Mean nearest-neighbour distance, elastic constant C11 and elastic constant C13 of crystals that contain oxygen

The table lists mean nearest-neighbour distance, elastic constant C11 and elastic constant C13 for 21 crystals that contain oxygen, calculated with MACE-MPA-0 in MACE 0.3.16. The mean atomic mass is not calculated but follows from the formula.

| crystal | structure | mean nearest-neighbour distance (Å) | mean atomic mass (u) | C11 (GPa) | C13 (GPa) |
|---|---|---|---|---|---|
| Li2NbAsO6 | R3 | 1.92 | 27.8 | 196.4 | 16.25 |
| Ca2TiGeO6 | R3 | 1.98 | 29.7 | 258.7 | 67.38 |
| Mg2ZnCuO4 | P4mm | 2.12 | 30.2 | 290.2 | 137.94 |
| TiRuO4 | I4_1md | 1.95 | 35.5 | 389.8 | 173.68 |
| MgZn3O4 | P4/mmm | 2.15 | 35.6 | 289.8 | 139.30 |
| MgZn4O5 | I-4m2 | 2.00 | 36.6 | 204.1 | 111.78 |
| MnZnO2 | I4_1/amd | 2.16 | 38.1 | 213.4 | 147.52 |
| Fe2SbAsO6 | R3m | 1.92 | 40.4 | 165.9 | 33.25 |
| K3NaTe2O6 | P-3 | 2.18 | 41.0 | 54.6 | 6.92 |
| La2AlFeO6 | R-3 | 2.04 | 45.7 | 282.9 | 93.70 |
| YAlGaBiO6 | R3 | 2.02 | 49.1 | 288.1 | 64.75 |
| LaAl2BiO6 | P4/mmm | 2.06 | 49.8 | 316.0 | 137.69 |
| YbLaTi2O6 | P4/mmm | 2.10 | 50.4 | 333.7 | 111.73 |
| BaGeSO2 | P4/mmm | 2.33 | 54.8 | 150.8 | 45.38 |
| BaHfGa2O6 | P4/mmm | 2.08 | 55.1 | 256.2 | 102.97 |
| Sr2NbBiO6 | P4/mmm | 2.26 | 57.3 | 189.8 | 56.20 |
| Hf2ZnCuO6 | R3 | 2.05 | 58.2 | 229.9 | 96.37 |
| NaTaO2 | P6_3/mmc | 2.21 | 59.0 | 356.1 | 72.50 |
| SnPb3O6 | R-3 | 2.21 | 83.6 | 180.2 | 46.28 |
| Lu2SeO2 | P-3m1 | 2.36 | 92.2 | 207.8 | 66.32 |
| Bi2SO2 | I4/mmm | 2.50 | 96.4 | 164.7 | 48.79 |

In most cases a crystal with a higher elastic constant C11 also has a higher elastic constant C13. NaTaO2 is an exception: its elastic constant C11 is higher than that of MnZnO2 (356.1 GPa against 213.4 GPa), yet its elastic constant C13 is lower (72.50 GPa against 147.52 GPa).